Computed electron affinity, energy above the bulk and band gap in single layers

We calculated the electron affinity, energy above the bulk and band gap of 9 single layers with PBEsol+D3 in SIESTA 5.4.2 and give the results in the table.

| crystal | electron affinity (eV) | energy above the bulk (J/m²) | band gap (eV) |
|---|---|---|---|
| Al2SeS | 3.99 | 0.31 | 1.99 |
| MgPb3I8 | 3.41 | 0.25 | 2.75 |
| SnS2 | 5.22 | 0.42 | 1.45 |
| MgCdCl4 | 3.55 | 0.24 | 4.41 |
| LiIO4 | 6.26 | 0.77 | 2.13 |
| CdCl2 | 3.71 | 0.25 | 4.21 |
| MgH2O2 | 0.48 | 1.10 | 4.02 |
| ZnGeBr6 | 5.48 | 0.27 | 1.31 |
| Sb2Se3 | 4.39 | 0.70 | 0.82 |

The electron affinity ranges from 0.48 eV for MgH2O2 up to 6.26 eV for LiIO4. As a tendency, the crystals with the larger band gaps are those with the smaller electron affinities, with some exceptions. One case against the tendency: LiIO4 has a band gap of 2.13 eV and Sb2Se3 one of 0.82 eV, but the electron affinity of LiIO4 (6.26 eV) is larger than that of Sb2Se3 (4.39 eV).